The Poisson's ratio and transverse speed of sound in the following table were computed in VASP with r2SCAN, for 12 crystals of two elements. I added the mean atomic mass for comparison. It comes from the formula, not from the calculations.

```
crystal	Poisson's ratio	mean atomic mass (u)	transverse speed of sound (km/s)
SiO2 (Pbcn)	0.2094	20.03	7.4
SnO2 (Pbcn)	0.3006	50.24	3.6
YN (rock salt)	0.1983	51.46	4.7
La2O3 (P-4m2)	0.3282	65.16	2.5
BeTe (wurtzite)	0.2129	68.31	2.9
YNi2 (cubic Laves)	0.3294	68.76	2.6
FeSe2 (Pnnm)	0.1813	71.26	3.8
TaSi2 (P6_222)	0.1856	79.04	4.1
WS2 (Fd-3m)	0.2333	82.65	2.6
TaV2 (cubic Laves)	0.4227	94.28	1.8
TaSe4 (P4/mcc)	0.2167	99.37	2.3
TaW (Fd-3m)	0.3630	182.39	2.1
```

The lowest Poisson's ratio belongs to FeSe2, at 0.1813. The highest belongs to TaV2, at 0.4227. On the whole, the transverse speed of sound tends to be lower where the Poisson's ratio is higher. This does not hold for SiO2 and FeSe2. Although SiO2 has a higher Poisson's ratio, 0.2094 against 0.1813, its transverse speed of sound of 7.4 km/s is higher than the 3.8 km/s of FeSe2. The same happens with YNi2 and TaSe4. Although YNi2 has a higher Poisson's ratio than TaSe4 (0.3294 versus 0.2167), it has a transverse speed of sound of 2.6 km/s, which is higher than the 2.3 km/s found for TaSe4. Compare SiO2 and BeTe. Their Poisson's ratios are 0.2094 and 0.2129, nearly equal, but their transverse speeds of sound are 7.4 km/s and 2.9 km/s.